The density of states near the Fermi level and lattice parameter a in this table belong to 7 crystals of space group P-3m1 that contain nitrogen and result from calculations with LDA in SIESTA 5.4.2.

```
crystal   DOS within 0.2 eV of the Fermi level (states/eV per atom)  a (Å)
YSc2N3                                                          0.0   3.23
AlMoN2                                                          0.3   2.81
ZrTi2N3                                                         0.3   3.04
Hf4Al2CN                                                        0.4   3.18
NbMoN2                                                          0.4   2.86
VMoN2                                                           0.5   2.77
VWN2                                                            0.5   2.77
```

Sort the table by lattice parameter a, and the density of states near the Fermi level mostly decreases along it. Compare Hf4Al2CN and AlMoN2: the lattice parameter a is 3.18 Å for Hf4Al2CN and 2.81 Å for AlMoN2, while the density of states near the Fermi level is 0.4 states/eV per atom and 0.3 states/eV per atom. So Hf4Al2CN has the larger lattice parameter a but a higher density of states near the Fermi level. The 3 crystals that contain molybdenum have a mean lattice parameter a of 2.81 Å. The others average 3.06 Å.